Crystals that contain zinc and their calculated band gap and mean nearest-neighbour distance

Listed here are 11 crystals that contain zinc with their band gap and mean nearest-neighbour distance, calculated at the vdW-DF-cx level using SIESTA. The mean atomic mass in the table is not a result of the calculations but follows from the chemical formula.

```
crystal      structure  mean atomic mass (u)  band gap (eV)  mean nearest-neighbour distance (Å)
HfZn2      cubic Laves                 103.1           0.00                               2.7018
Zn2TeSe          P-4m2                  84.3           1.01                               2.5417
Zn6Mo            Fm-3m                  69.7           0.00                               2.6719
Zn5TeSeS3         Imm2                  63.0           1.08                               2.4165
V3Zn              Pmm2                  54.6           0.00                               2.3986
ZnS                R3m                  48.7           2.37                               2.3274
ZnCl2         P4_2/nmc                  45.4           3.87                               2.3145
ZnGeN2          P2_1/c                  41.5           1.55                               1.9110
Li2ZnSnS4          I-4                  40.8           2.06                               2.3765
ZnO          rock salt                  40.7           1.00                               2.1417
Mg2ZnCdO4         P3m1                  36.3           0.80                               2.0149
```

Of the crystals in the table, HfZn2 has the largest mean nearest-neighbour distance (2.7018 Å) and ZnGeN2 the smallest (1.9110 Å). A higher mean atomic mass usually goes together with a larger mean nearest-neighbour distance in this table. ZnCl2 does not fit this tendency: its mean atomic mass is higher than that of Li2ZnSnS4 (45.4 u against 40.8 u), yet its mean nearest-neighbour distance is smaller (2.3145 Å against 2.3765 Å). The mean atomic mass does not separate ZnGeN2 and Li2ZnSnS4 (41.5 u against 40.8 u), but the mean nearest-neighbour distance does, at 1.9110 Å and 2.3765 Å.